Using VASP and r2SCAN, we obtained the net spin moment per atom and band gap of 7 crystals of space group Cm that contain oxygen, listed in the table that follows. We used structures that had previously been relaxed with PBEsol. The mean atomic mass is not produced by the calculations but is fixed by the formula.

| crystal | net moment per atom (μB) | mean atomic mass (u) | band gap (eV) |
|---|---|---|---|
| Mn3TlAuO8 | 0.683 | 53 | 0.000 |
| Mn3InAuO8 | 0.693 | 47 | 0.534 |
| TiV2AgO6 | 0.300 | 35 | 0.288 |
| NbVO4 | 0.332 | 35 | 0.000 |
| Ti2NbVO8 | 0.167 | 31 | 0.000 |
| NaTiV2O6 | 0.300 | 27 | 0.256 |
| LiTiV2O6 | 0.300 | 25 | 0.219 |

The net spin moment per atom ranges from 0.167 μB for Ti2NbVO8 to 0.693 μB for Mn3InAuO8. Broadly, where the net spin moment per atom is larger, the mean atomic mass is higher too. One exception is given by LiTiV2O6 and Ti2NbVO8: the net spin moment per atom is larger for LiTiV2O6 (0.300 μB) than for Ti2NbVO8 (0.167 μB), while the mean atomic mass is lower for LiTiV2O6 (25 u) than for Ti2NbVO8 (31 u). Averaged over the 4 crystals that contain titanium, the net spin moment per atom is 0.267 μB. For the remaining crystals it is 0.569 μB.